### Calculated values of outward shift of the neighbours and maximum shift of a host atom for point defects in crystals that contain phosphorus

The outward shift of the neighbours and maximum shift of a host atom of 18 point defects in crystals that contain phosphorus are listed in the table below. All values were calculated with PBEsol in VASP 6.6.1.

| crystal | crystal structure | defect | mean outward shift of neighbours (Å) | max. shift of a host atom (Å) |
|---|---|---|---|---|
| Al2Ga3P5 | R3m | Ga-on-Al antisite (site 1 of 2), cell of 30 atoms | -0.005 | 0.0 |
| Al5As2P3 | R3m | Al vacancy (site 3 of 5), cell of 29 atoms | -0.237 | 0.3 |
| In3AsP2 | I-4m2 | As-on-In antisite (next to 4 P), cell of 30 atoms | -0.032 | 0.0 |
| AlInSbP | P3m1 | In-on-Al antisite, cell of 36 atoms | 0.125 | 0.1 |
| Al2Ga2As3P | Cm | Al vacancy (next to 4 As), cell of 31 atoms | -0.302 | 0.3 |
| YZnCuP2 | P3m1 | Cu vacancy, cell of 29 atoms | 0.026 | 0.1 |
| Ga6SbAs3P2 | P3m1 | P-on-Ga antisite (site 5 of 6), cell of 36 atoms | 0.005 | 0.2 |
| Ga2SbP | P3m1 | Ga vacancy (next to 3 P and 1 Sb), cell of 35 atoms | -0.188 | 0.5 |
| CsP2H5O8 | P-1 | O vacancy (site 7 of 8), cell of 31 atoms | -1.078 | 1.1 |
| GaBP2 | R3m | B vacancy, cell of 27 atoms | -0.306 | 1.8 |
| In5As4P | R3m | In vacancy (site 1 of 5), cell of 29 atoms | -0.385 | 0.4 |
| GaIn5P6 | P-4m2 | In vacancy (site 3 of 3), cell of 23 atoms | -0.215 | 0.2 |
| AlGa7As6P2 | R3 | Al-on-Ga antisite (site 2 of 3), cell of 32 atoms | 0.000 | 0.0 |
| Ga5BP6 | P3m1 | B-on-Ga antisite (site 2 of 5), cell of 36 atoms | -0.285 | 0.3 |
| In3SbPN | P3m1 | P-on-Sb antisite, cell of 24 atoms | -0.199 | 0.3 |
| KPH2SO3 | Cm | H vacancy, cell of 31 atoms | 0.258 | 0.3 |
| LiZnP | half-Heusler | Li-on-Zn antisite, cell of 24 atoms | 0.029 | 0.0 |
| Sr3GaP3 | Cmce | Sr vacancy (8-fold site), cell of 27 atoms | -0.002 | 0.3 |

In most cases, the maximum shift of a host atom is smaller where the outward shift of the neighbours is larger. An exception to this tendency is provided by the H vacancy in KPH2SO3 and the As-on-In antisite in In3AsP2: the H vacancy in KPH2SO3 has the larger outward shift of the neighbours of the two (0.258 Å against -0.032 Å), yet its maximum shift of a host atom (0.3 Å) is larger than that of the As-on-In antisite in In3AsP2 (0.0 Å). Likewise, the outward shift of the neighbours of the Ga vacancy in Ga2SbP is larger than that of the Al vacancy in Al2Ga2As3P (-0.188 Å compared with -0.302 Å), whereas its maximum shift of a host atom is larger (0.5 Å against 0.3 Å). The largest outward shift of the neighbours in the table is found for the H vacancy in KPH2SO3 (0.258 Å), and the smallest outward shift of the neighbours for the O vacancy in CsP2H5O8 (-1.078 Å).